## Point defects in crystals that contain phosphorus: distance to the site's neighbours and change in volume per atom

Take 20 point defects in crystals that contain phosphorus. Their distance to the site's neighbours and change in volume per atom were worked out with PBE in the unnamed plane-wave code, and that is what the table shows.

| crystal | crystal structure | defect | mean distance to neighbours (Å) | change in volume (%) |
|---|---|---|---|---|
| Ga2InAs2P | P3m1 | Zn-doped, cell of 24 atoms | 2.43 | -2.90 |
| In6Sb2As3P | P3m1 | 16.7% Hg | 2.95 | -0.84 |
| Cd2Sn2AsP3 | C2 | Al-doped, cell of 32 atoms | 2.44 | -0.68 |
| GaIn2P3 | Imm2 | Mg-doped, cell of 30 atoms | 2.53 | -0.52 |
| Al2AsP | P-4m2 | Zn-doped, cell of 32 atoms | 2.41 | -0.08 |
| NbP | I4_1md | Ta-doped, cell of 36 atoms | 2.54 | -0.05 |
| SrFe2P4O14 | P-1 | Mn-doped, cell of 42 atoms | 2.06 | 0.06 |
| AlGaPN | R3m | Si-doped, cell of 28 atoms | 1.92 | 0.11 |
| AlInP2 | P-4m2 | Sn-doped, cell of 32 atoms | 2.60 | 0.43 |
| InTlP2 | Cm | 5.56% Ge, −2% biaxial strain in the (11-20) plane | 2.63 | 0.55 |
| In3AsP2 | P3m1 | Si-doped, cell of 24 atoms | 2.59 | 0.62 |
| MnNiP | P-62m | S-doped, cell of 27 atoms | 2.44 | 0.70 |
| Ga3As2P | Cm | Ge-doped, cell of 36 atoms | 2.44 | 0.83 |
| Ga6AsP5 | Cm | Sn-doped, cell of 36 atoms | 2.60 | 1.34 |
| AlGa3P4 | Amm2 | In-doped, cell of 32 atoms | 2.53 | 1.50 |
| LaFe4P12 | Im-3 | 25% Mn | 2.32 | 1.85 |
| Al2Ga5As6P | R3m | Sn-doped, cell of 42 atoms | 2.67 | 2.02 |
| Al3AsP2 | P3m1 | Sb-doped, cell of 24 atoms | 2.59 | 2.19 |
| Al2P3H3O9 | P6_3/m | F-doped, cell of 34 atoms | 1.72 | 2.30 |
| Sr2Cu6P5 | I4/mmm | 20% As | 2.53 | 3.10 |

As far as this table goes, the change in volume per atom and the distance to the site's neighbours have no clear connection. If you split the table, the 6 crystals that contain indium come to a mean distance to the site's neighbours of 2.62 Å, and the rest to 2.37 Å.